Using LAK in VASP 6.6.1, we computed the volume per atom and band gap of 14 crystals with the rock-salt structure. The table summarizes what came out.

| crystal | volume per atom (Å³) | band gap (eV) |
|---|---|---|
| CsBr | 48.2 | 4.70 |
| KI | 43.9 | 4.52 |
| BaS | 33.9 | 2.75 |
| LaP | 28.8 | 0.41 |
| SbSe | 28.3 | 0.00 |
| PbS | 28.1 | 1.23 |
| YSe | 24.8 | 0.00 |
| AlAs | 18.4 | 0.00 |
| SrO | 17.6 | 3.84 |
| SmO | 16.7 | 0.00 |
| ZrO | 12.5 | 0.00 |
| NbN | 11.0 | 0.00 |
| TiC | 10.4 | 0.00 |
| GeC | 10.3 | 0.00 |

The volume per atom spans a range from 10.3 Å³ for GeC up to 48.2 Å³ for CsBr. Sorting by volume per atom and by band gap gives broadly similar orders, since crystals with a larger volume per atom tend to have a larger band gap. A counterexample: SbSe (volume per atom 28.3 Å³, band gap 0.00 eV) and SrO (volume per atom 17.6 Å³, band gap 3.84 eV). The volume per atom of SbSe is larger, yet its band gap is smaller.